### A table of lattice parameter a and elastic constant C44 for crystals of space group I4_1md that contain oxygen

What follows is a table of 8 crystals of space group I4_1md that contain oxygen together with their lattice parameter a and elastic constant C44. The values are not measured but calculated, using MACE-MPA-0 as implemented in MACE 0.3.16.

```
crystal  a (Å)  C44 (GPa)
TiRuO4   6.625       86.0
IrSnO4   6.645       82.7
HfVO4    6.688       87.0
ScTaO4   6.805       89.7
HfGeO4   6.607      104.7
Ba2O3    5.372        8.2
TiSiO4   6.236      156.0
VSiO4    6.180      139.5
```

No clear connection between the lattice parameter a and the elastic constant C44 can be made out in this table. The elastic constants C44 range from 8.2 GPa for Ba2O3 up to 156.0 GPa for TiSiO4.